Crystals that contain arsenic and their volume per atom, maximum atomic spin moment and formation energy

We look at the volume per atom, maximum atomic spin moment and formation energy of 11 crystals that contain arsenic. The numbers are calculated, not measured. The method is rev-vdW-DF2, and the program is VASP. The column for mean atomic mass comes from the chemical formula alone.

| crystal | mean atomic mass (u) | volume per atom (Å³) | max. spin moment of an atom (μB) | formation energy (eV/atom) |
|---|---|---|---|---|
| MnBeAsCl (Cm) | 43.58 | 17.9 | 3.99 | −0.395 |
| Mn2As3P2Br2Cl (Cm) | 59.18 | 22.1 | 3.98 | −0.250 |
| Mn2As3P2BrCl2 (Cm) | 54.74 | 21.6 | 3.98 | −0.285 |
| MnAsO3 (I4mm) | 35.57 | 11.9 | 3.93 | −1.225 |
| Mn2AsPS6 (Cm) | 40.81 | 20.0 | 3.59 | −0.397 |
| Mn2AsBr (R3m) | 66.18 | 21.3 | 3.19 | −0.081 |
| CrAsSe3 (C2/m) | 72.77 | 22.6 | 2.72 | −0.243 |
| CrAsBr (P3m1) | 68.94 | 21.8 | 2.45 | −0.224 |
| CrAsSe4 (P2/m) | 73.80 | 21.3 | 2.29 | −0.250 |
| FeAsSO2 (Pmm2) | 38.96 | 14.3 | 2.20 | −0.531 |
| VCrAs2Cl2 (P-6m2) | 53.95 | 17.9 | 0.71 | −0.445 |

For these crystals, the mean atomic mass and the maximum atomic spin moment appear unrelated.